**Selected point defects in crystals that contain platinum: calculated density of states near the Fermi level and maximum atomic spin moment**

Values of density of states near the Fermi level and maximum atomic spin moment are given for 9 point defects in crystals that contain platinum. They were obtained from WC calculations run in FLEUR MaX-R8.1. All calculations use structures previously relaxed with PBEsol.

| crystal | crystal structure | defect | DOS within 0.4 eV of the Fermi level (states/eV per atom) | max. spin moment of an atom (μB) |
|---|---|---|---|---|
| Fe4Ni7Pt5 | Cmm2 | 20% Ir | 1.003 | 3.009 |
| Fe3Pd3Pt2 | P-4m2 | 25% Zn | 0.872 | 2.981 |
| MnPtSb | P4_2/mmc | 25% Cu | 0.495 | 4.003 |
| FeNiPt | P3m1 | 25% Cu | 0.970 | 2.717 |
| CoPt | R-3m | 25% Zn | 1.126 | 1.764 |
| FeNi5Pt2 | P4/mmm | 10% Pd | 1.224 | 2.915 |
| NiPt3 | Cu3Au type | 16.7% Zn | 1.094 | 0.546 |
| Mn2PtRuP2 | Pmn2_1 | 25% Co | 0.515 | 3.051 |
| Co3Ni4Pt | P4/mmm | 25% Cu | 1.187 | 1.748 |

Of the crystals listed, FeNi5Pt2 with 10% Pd has the highest density of states near the Fermi level (1.224 states/eV per atom) and MnPtSb with 25% Cu the lowest (0.495 states/eV per atom). The table shows a broad inverse relation between density of states near the Fermi level and maximum atomic spin moment: a higher density of states near the Fermi level usually accompanies a smaller maximum atomic spin moment. An exception is FeNi5Pt2 with 10% Pd: its density of states near the Fermi level is higher than that of NiPt3 with 16.7% Zn (1.224 states/eV per atom against 1.094 states/eV per atom), yet its maximum atomic spin moment is larger (2.915 μB against 0.546 μB).